Computed density and volume per atom in crystals that contain indium

Calculations with RPBE in SIESTA give the density and volume per atom of the 8 crystals that contain indium listed here.

```
crystal   structure  density (g/cm³)  volume per atom (Å³)
La3In         Fm-3m            6.300                  35.0
GaInBiAs       Pmm2            5.864                  33.2
In4AsP3       P-43m            4.606                  28.3
La3InN        Pm-3m            6.453                  28.1
In2PN          P3m1            5.185                  22.0
InBP2           R3m            4.053                  19.2
InNiAu     P6_3/mmc           11.368                  18.0
AlInO3          R32            5.597                  11.3
```

There is no obvious connection here between the density and the volume per atom. The density of a crystal follows from two numbers: the mean atomic mass and the volume per atom. Dividing the first, in u, by the second, in Å³, and multiplying by 1.6605 gives g/cm³. Among these crystals, the volume per atom is largest for La3In and smallest for AlInO3, at 35.0 Å³ and 11.3 Å³ respectively.